# Calculated change in volume per atom, distance to the site's neighbours and density of states near the Fermi level for point defects in crystals that contain tantalum

Here you will find 14 point defects in crystals that contain tantalum, each with its change in volume per atom, distance to the site's neighbours and density of states near the Fermi level as calculated in Quantum ESPRESSO at the PBEsol level.

| crystal | crystal structure | defect | change in volume (%) | mean distance to neighbours (Å) | DOS within 0.4 eV of the Fermi level (states/eV per atom) |
|---|---|---|---|---|---|
| TiTaW2 | P-3m1 | 11.1% Hf | 0.9 | 2.9733 | 0.98 |
| TaNbSi2 | Pmm2 | 25% Ga | 1.2 | 2.8526 | 0.42 |
| TaMo | Cmmm | 25% Nb | 1.8 | 2.7839 | 0.86 |
| TaNb4N5 | Amm2 | 20% F | 19.8 | 2.5713 | 0.31 |
| TaWO4 | Cmmm | 25% Cl | 15.2 | 2.4718 | 0.39 |
| TaSiC2 | P6_3mc | 25% Sb | 8.7 | 2.4211 | 0.25 |
| TaNbCN | P3m1 | 11.1% F | 0.7 | 2.3242 | 0.45 |
| TaNbS8 | P422 | 6.25% Se | 1.0 | 2.3145 | 0.23 |
| ZrTaN2 | P-6m2 | Hf-doped, cell of 36 atoms | −0.2 | 2.2545 | 0.36 |
| TaNbC2 | P4/mmm | Hf-doped, cell of 32 atoms | 0.6 | 2.2400 | 0.33 |
| Zr3Ta3Al2C4 | P-3m1 | 8.33% N | −0.4 | 2.2338 | 0.32 |
| HfTaC2 | R-3m | 14.3% W | −0.6 | 2.2153 | 0.28 |
| TaNb2N3 | Amm2 | W-doped, cell of 30 atoms | −0.5 | 2.1878 | 0.09 |
| Ta2VN3 | P-6 | 8.33% Hf | 0.5 | 2.1677 | 0.18 |

Of all the crystals listed, TiTaW2 with 11.1% Hf comes out with the highest density of states near the Fermi level (0.98 states/eV per atom), while W-doped TaNb2N3 has the lowest (0.09 states/eV per atom). As a rule, the distance to the site's neighbours and the density of states near the Fermi level go up together here, though not in every case. It does not hold for TaSiC2 with 25% Sb and Hf-doped TaNbC2. Here the crystal with the larger distance to the site's neighbours, TaSiC2 with 25% Sb (2.4211 Å against 2.2400 Å), is also the one whose density of states near the Fermi level is lower (0.25 states/eV per atom against 0.33 states/eV per atom).